This table holds mean nearest-neighbour distance and surface energy for 18 films that contain gallium, all calculated in UPET 0.3.1 at the PET-MAD-S 1.6 level.

| crystal | crystal structure | film | mean nearest-neighbour distance (Å) | surface energy (J/m²) |
|---|---|---|---|---|
| GaInN2(100) | Pmn2_1 | 6.7 Å | 1.935 | 1.5 |
| ZrGa3(100) | I4/mmm | 10.0 Å | 2.721 | 1.4 |
| LiGaPd2(110) | Heusler | 4.2 Å | 2.589 | 1.1 |
| SrGaCu2(11-20) | R-3m | 8.4 Å | 2.582 | 1.1 |
| AlGaAu(11-20) | R-3m | 4.3 Å | 2.596 | 1.1 |
| Li2GaAu(110) | F-43m | 8.7 Å | 2.588 | 0.9 |
| NaZn2Ga2(100) | I4/mmm | 7.9 Å | 2.618 | 0.7 |
| AlGaInP3(11-20) | P3m1 | 4.0 Å | 2.327 | 0.7 |
| Al3GaSb3P(010) | Cm | 10.6 Å | 2.505 | 0.6 |
| ZnGa2S4(101) | I-42m | 4.6 Å | 2.184 | 0.6 |
| Ga3InSb4(11-20) | R3m | 6.7 Å | 2.665 | 0.5 |
| AlGaSbAs(11-20) | P3m1 | 4.2 Å | 2.459 | 0.5 |
| GaSb(100) | I-4m2 | 16.4 Å | 2.819 | 0.4 |
| GaAgSe2(110) | I-42d | 4.3 Å | 2.390 | 0.3 |
| Ga2Te3(010) | Cc | 12.9 Å | 2.583 | 0.3 |
| GaCuSeS(11-20) | P3m1 | 7.7 Å | 2.313 | 0.2 |
| GaIn3Te4(100) | I-42m | 8.3 Å | 2.856 | 0.2 |
| GaInAsN(11-20) | R3m | 7.1 Å | 2.145 | -0.1 |

Mean nearest-neighbour distance is largest for GaIn3Te4(100), at 2.856 Å, and smallest for GaInN2(100), at 1.935 Å. Within these crystals, mean nearest-neighbour distance says little about surface energy. With mean nearest-neighbour distance of 2.596 Å and 2.583 Å, AlGaAu(11-20) and Ga2Te3(010) are near twins in that respect. In surface energy they differ: 1.1 J/m² and 0.3 J/m².